Computed ionisation energy and electron affinity of single layers

Calculations with PBE+D3(BJ) in VASP 6.6.1 were carried out for 9 single layers. The table lists the resulting ionisation energy and electron affinity. All calculations used structures previously relaxed at the PBEsol level.

```
crystal   ionisation energy (eV)  electron affinity (eV)
BaSrI2F2                   6.761                    2.30
BiPN2F2                    5.316                    2.65
MgCdCl4                    7.935                    3.47
BiAsN2F2                   5.986                    3.55
In2Se3                     5.372                    4.08
Sb2Se3                     5.107                    4.33
Bi2Se3                     5.579                    4.38
BiSbN2F2                   6.312                    4.42
Sn3Se2S4                   6.125                    5.12
```

The upper end of the electron affinity range was 5.12 eV, for Sn3Se2S4. The lower end was 2.30 eV, for BaSrI2F2. No clear relation between the electron affinity and the ionisation energy was found in this table. Averaged over the 4 crystals that contain selenium, the electron affinity was 4.48 eV. For the rest it was 3.28 eV.